Take 9 crystals of space group Pmmm. Their degree of spin polarisation near the Fermi level and net spin moment per atom, as listed below, were obtained from PBE calculations in SIESTA 5.4.2. The geometries were fixed in advance. They had been relaxed with PBEsol. Keep in mind that the mean atomic mass is not computed. It is fixed by the formula.

```
crystal      degree of spin polarisation (%)  net moment per atom (μB)  mean atomic mass (u)
Mn3Al2Co3N2                              2.8                     0.188                    42
ScCrH2                                  12.6                     0.557                    25
Fe2Ni3Ru3                                4.3                     0.812                    74
MnCoNi5Au                               37.3                     0.931                    76
FeNiPt2                                 43.2                     1.061                   126
MnFeCoNi5                               24.2                     1.300                    58
Co3Pd                                   73.7                     1.394                    71
FeCo2Pt                                 62.6                     1.610                    92
MnFeCoPd                                15.6                     1.795                    69
```

Now compare the net spin moment per atom with the degree of spin polarisation near the Fermi level. Crystals whose net spin moment per atom is larger mostly have a higher degree of spin polarisation near the Fermi level too. This is a tendency, not a strict rule. MnFeCoPd and FeNiPt2 break the pattern. The net spin moment per atom of MnFeCoPd is larger: 1.795 μB against 1.061 μB. But its degree of spin polarisation near the Fermi level is lower: 15.6 % against 43.2 %. Co3Pd has the highest degree of spin polarisation near the Fermi level here, 73.7 %. Mn3Al2Co3N2 has the lowest, 2.8 %.